### Table of calculated mean nearest-neighbour distance and density for crystals of space group Pmmm

We calculated the mean nearest-neighbour distance and density of 14 crystals of space group Pmmm using PET-OMAD-S as implemented in UPET 0.3.1, and the results are collected in the following table. The mean atomic mass is not a calculated result but follows directly from the chemical formula.

| crystal | mean nearest-neighbour distance (Å) | mean atomic mass (u) | density (g/cm³) |
|---|---|---|---|
| Pb8Te7S | 3.14 | 161 | 8.24 |
| Ta3NbSi4 | 2.58 | 94 | 10.05 |
| Hf3SnO8 | 2.18 | 65 | 10.13 |
| CsSnI2Cl | 3.16 | 108 | 4.44 |
| CsPbI2Cl | 3.21 | 126 | 4.97 |
| YVB4 | 1.97 | 31 | 5.23 |
| ZrTaC2 | 2.25 | 74 | 9.96 |
| ZrHf2MoSi4 | 2.63 | 82 | 8.28 |
| ScHfB4 | 2.03 | 44 | 7.56 |
| CsGeI2Cl | 3.01 | 99 | 4.56 |
| RbKBrF | 3.11 | 56 | 3.50 |
| Ti3VSi4 | 2.56 | 38 | 4.62 |
| YSc2GaN4 | 2.20 | 38 | 5.47 |
| Ti2NbVPdSi3 | 2.59 | 54 | 6.32 |

Of all entries, CsPbI2Cl shows the largest mean nearest-neighbour distance, 3.21 Å, and YVB4 the smallest, 1.97 Å. Across the table, the mean atomic mass generally follows the mean nearest-neighbour distance: where the mean nearest-neighbour distance is larger, the mean atomic mass is usually higher too. For RbKBrF and Ta3NbSi4 the tendency does not hold. With 3.11 Å, the mean nearest-neighbour distance of RbKBrF is larger than the 2.58 Å of Ta3NbSi4, yet its mean atomic mass, 56 u, is lower than 94 u.